### Change in volume per atom and distance to the site's neighbours of point defects in crystals that contain tellurium

This table covers 13 point defects in crystals that contain tellurium. Its columns give the change in volume per atom and distance to the site's neighbours. The numbers come from PET-OMat-S+D3(BJ) calculations run in UPET 0.3.1.

```
crystal     crystal structure                                                                defect  change in volume (%)  mean distance to neighbours (Å)
WMoTeS3                  P3m1                                            As-doped, cell of 24 atoms                −0.132                           2.5601
Bi2TeSe2                 R-3m                                                                25% As                −3.596                           2.8370
CsLiTeO4                  I-4                                             V-doped, cell of 28 atoms                −0.240                           1.7426
ZrGeTe                 P4/nmm                                             P-doped, cell of 24 atoms                −2.163                           3.1304
SrLi3GaTe4              P-43m                                            Ti-doped, cell of 36 atoms                 0.772                           2.6096
Cd4Te3Se                 P3m1                                             P-doped, cell of 32 atoms                −1.849                           2.4926
GaInTeSe                P-6m2                                                              12.5% Bi                 1.560                           2.8656
MgTe                   I4/mmm                     12.5% Sb, +1.5% biaxial strain in the (001) plane                 1.476                           3.0314
GaIn3Te4                 P3m1                                                              8.33% Cd                −0.603                           2.8125
Cd4Te3S                  Pmm2                                            Sb-doped, cell of 32 atoms                 1.477                           2.9710
Sb2Te2Se                 R-3m                       7.14% P, +2% biaxial strain in the (0001) plane                −0.911                           2.6741
InTe                 P6_3/mmc  Cd-doped, −1.2% biaxial strain in the (0001) plane, cell of 32 atoms                −0.508                           2.8063
Cd5Te4S                   R3m                                                                25% Sb                −0.944                           2.8093
```

Sorting the crystals by distance to the site's neighbours does not sort them by change in volume per atom. No clear link between the two appears here. The distance to the site's neighbours hardly differs between Bi2TeSe2 with 25% As (2.8370 Å) and Cd-doped InTe (2.8063 Å). The change in volume per atom differs clearly: −3.596 % for Bi2TeSe2 with 25% As, −0.508 % for Cd-doped InTe. Which crystal has the largest change in volume per atom? The answer is GaInTeSe with 12.5% Bi, with 1.560 %. The smallest change in volume per atom is found for Bi2TeSe2 with 25% As, with −3.596 %.